For this exercise we calculated the density, maximum zone-centre phonon frequency without LO shift and mean nearest-neighbour distance of 12 crystals that contain lead with PET-OMat-S, using UPET, and collected the results in the table.

```
crystal,structure,density (g/cm³),"max. phonon at Γ, no LO shift (cm⁻¹)",mean nearest-neighbour distance (Å)
Cr2MoPb6,C222,10.8,126,3.0105
ScNbPb4,I422,10.3,226,3.0359
Pb3C,P-4m2,9.2,435,2.5802
HfFe2PbO6,R32,8.2,654,2.0339
Pb5Se4S,R-3m,7.8,196,3.0793
Ge2PbC3,P3m1,7.5,713,2.0273
MgCdGePbO6,R3,7.0,599,2.0106
AlAuPbAs2,Pmmm,6.8,266,2.7160
BePbSeS,Pmm2,5.5,467,2.3845
Cd3PbSe2S2,Pm,5.2,263,2.6271
Cs2SnPbI6,P4/m,4.5,107,3.3479
Cs2SnPbI6,P4/mmm,4.4,110,3.4206
```

Sorting the crystals by maximum zone-centre phonon frequency without LO shift does not bring any order into the density. Of the crystals in the table, Cr2MoPb6 has the highest density, 10.8 g/cm³, and Cs2SnPbI6 (P4/mmm) has the lowest, 4.4 g/cm³.